Table of volume per atom, density and Poisson's ratio for crystals that contain titanium

The table lists the volume per atom, density and Poisson's ratio of 9 crystals that contain titanium, calculated with r2SCAN in the unnamed plane-wave code.

```
crystal               structure  volume per atom (Å³)  density (g/cm³)  Poisson's ratio
CaMgTi2P4                P4/mmm                 17.97             3.28             0.25
TiMoN                    I4_1md                 11.97             7.30             0.31
TiO2                      Fd-3m                 24.22             1.83             0.41
Ti2Al5W                  P4/mmm                 15.50             5.55             0.26
Ti2CoW                   P4/mmm                 14.64             9.60             0.32
TiSiC2                      R3m                 11.71             3.54             0.32
TiNbAlMo                  F-43m                 16.35             6.70             0.35
BaTiO3         cubic perovskite                 12.74             6.08             0.23
Ti2Al2RhIrRu2              I4mm                 13.95             9.63             0.28
```

At 0.41, the Poisson's ratio of TiO2 is the highest in the table. That of BaTiO3, 0.23, is the lowest. Across this table, the Poisson's ratio gives no clear guide to the volume per atom.